The table lists distance to the site's neighbours and density of states near the Fermi level for 12 gallium-doped crystals. All values were calculated with PBEsol in GPAW.

```
crystal   crystal structure                      defect  mean distance to neighbours (Å)  DOS within 0.4 eV of the Fermi level (states/eV per atom)
Si4GeC3                Pmm2  Ga-doped, cell of 32 atoms                             2.06                                                      0.072
Si5Ge2Sn               P3m1  Ga-doped, cell of 32 atoms                             2.40                                                      0.099
GeSn               wurtzite  Ga-doped, cell of 36 atoms                             2.49                                                      0.113
Si5C                  P-6m2  Ga-doped, cell of 36 atoms                             2.34                                                      0.164
Ge3C                   P3m1  Ga-doped, cell of 36 atoms                             2.37                                                      0.212
NiSi2              fluorite  Ga-doped, cell of 24 atoms                             2.39                                                      0.258
Li2CdPd             Heusler  Ga-doped, cell of 32 atoms                             2.70                                                      0.313
Al8CuPt3               Cmmm  Ga-doped, cell of 24 atoms                             2.56                                                      0.365
NbSi2                I4/mmm  Ga-doped, cell of 27 atoms                             2.72                                                      0.383
SrAlSi                P-6m2  Ga-doped, cell of 24 atoms                             2.46                                                      0.389
Al7Co                  P2/m  Ga-doped, cell of 32 atoms                             2.85                                                      0.465
CaAl2           cubic Laves  Ga-doped, cell of 24 atoms                             2.82                                                      0.509
```

- The density of states near the Fermi level ranges from 0.072 states/eV per atom for Ga-doped Si4GeC3 to 0.509 states/eV per atom for Ga-doped CaAl2.
- The density of states near the Fermi level and the distance to the site's neighbours tend to rise together.
- Ga-doped NiSi2 and Ga-doped GeSn go against the tendency. The density of states near the Fermi level is higher for Ga-doped NiSi2, at 0.258 states/eV per atom against 0.113 states/eV per atom. Its distance to the site's neighbours is still smaller, at 2.39 Å against 2.49 Å.
- The 4 crystals that contain germanium have a mean density of states near the Fermi level of 0.124 states/eV per atom. The others average 0.356 states/eV per atom.